Calculated elastic constant C12 and maximum zone-centre phonon frequency without LO shift for crystals of space group P-3m1

Below you'll find the elastic constant C12 and maximum zone-centre phonon frequency without LO shift of 11 crystals of space group P-3m1. Everything was calculated in VASP at the r2SCAN level.

<table>
<tr><th>crystal</th><th>C12 (GPa)</th><th>max. phonon at Γ, no LO shift (cm⁻¹)</th></tr>
<tr><td>La2O3</td><td>130</td><td>442</td></tr>
<tr><td>Mg3Sb2</td><td>40</td><td>250</td></tr>
<tr><td>Sc2AlN3</td><td>129</td><td>718</td></tr>
<tr><td>CaMg2N2</td><td>65</td><td>521</td></tr>
<tr><td>CaMg2Sb2</td><td>29</td><td>252</td></tr>
<tr><td>Y2O3</td><td>149</td><td>503</td></tr>
<tr><td>YbMg2Sb2</td><td>30</td><td>246</td></tr>
<tr><td>GaInCu2O4</td><td>92</td><td>742</td></tr>
<tr><td>Mg3Bi2</td><td>36</td><td>241</td></tr>
<tr><td>CaMg2As2</td><td>36</td><td>284</td></tr>
<tr><td>CaCd2P2</td><td>41</td><td>257</td></tr>
</table>

Y2O3 has the highest elastic constant C12 here, 149 GPa. At the other end is CaMg2Sb2, with 29 GPa. Roughly speaking, crystals with a higher elastic constant C12 tend to have a higher maximum zone-centre phonon frequency without LO shift too. Y2O3 and GaInCu2O4 don't follow the trend. The elastic constant C12 of Y2O3 is 149 GPa, that of GaInCu2O4 92 GPa, yet Y2O3 has the lower maximum zone-centre phonon frequency without LO shift: 503 cm⁻¹ against 742 cm⁻¹. La2O3 and Sc2AlN3 have nearly the same elastic constant C12, 130 GPa and 129 GPa, but their maximum zone-centre phonon frequency without LO shift differs clearly: 442 cm⁻¹ against 718 cm⁻¹.